A survey of films that contain sodium: computed surface energy and minimum direct gap

For 13 films that contain sodium, the surface energy and minimum direct gap listed in the table are results of calculations carried out with VASP 6.6.1 at the r2SCAN level.

\begin{tabular}{lrrrr}
\hline
crystal & crystal structure & film & surface energy (J/m²) & minimum direct gap (eV) \\
\hline
NaCoO2(11-20) & R-3m & 7.2 Å & 2.079 & 0.448 \\
NaBeAs(11-20) & P6\_3/mmc & 5.7 Å & 0.936 & 1.710 \\
NaAlSi(100) & P4/nmm & 12.3 Å & 0.679 & 0.238 \\
Na2PtC2(11-20) & P-3m1 & 9.1 Å & 0.501 & 0.272 \\
NaZnSb(100) & P4/nmm & 11.0 Å & 0.423 & 0.210 \\
NaLuSeS(100) & I4\_1md & 11.2 Å & 0.409 & 2.639 \\
Na2TeO3(100) & Pma2 & 10.6 Å & 0.408 & 3.594 \\
Na3Sb(110) & Fm-3m & 5.3 Å & 0.366 & 0.584 \\
KNaTe(001) & Pnma & 13.9 Å & 0.316 & 2.381 \\
NaH(001) & rock salt & 12.0 Å & 0.255 & 4.557 \\
NaIO4(001) & I4\_1/a & 11.4 Å & 0.253 & 2.822 \\
NaBrO3(001) & P2\_13 & 13.3 Å & 0.235 & 4.988 \\
NaCl(001) & rock salt & 14.0 Å & 0.203 & 5.975 \\
\hline
\end{tabular}

Taken together, the entries show the minimum direct gap falling as the surface energy grows in most cases, so that a higher surface energy mostly goes with a smaller minimum direct gap. One departure from the trend concerns NaCoO2(11-20) and NaZnSb(100). Although the surface energy of NaCoO2(11-20) is higher, at 2.079 J/m² compared with 0.423 J/m², its minimum direct gap is larger, 0.448 eV against 0.210 eV. A similar exception appears for NaBeAs(11-20) and Na2PtC2(11-20). Here NaBeAs(11-20) shows the higher surface energy (0.936 J/m² versus 0.501 J/m²), and yet the minimum direct gap of NaBeAs(11-20), 1.710 eV, is larger than the 0.272 eV obtained for Na2PtC2(11-20). NaCl(001) has the lowest surface energy in the table, 0.203 J/m², whereas that of NaCoO2(11-20), 2.079 J/m², is the highest.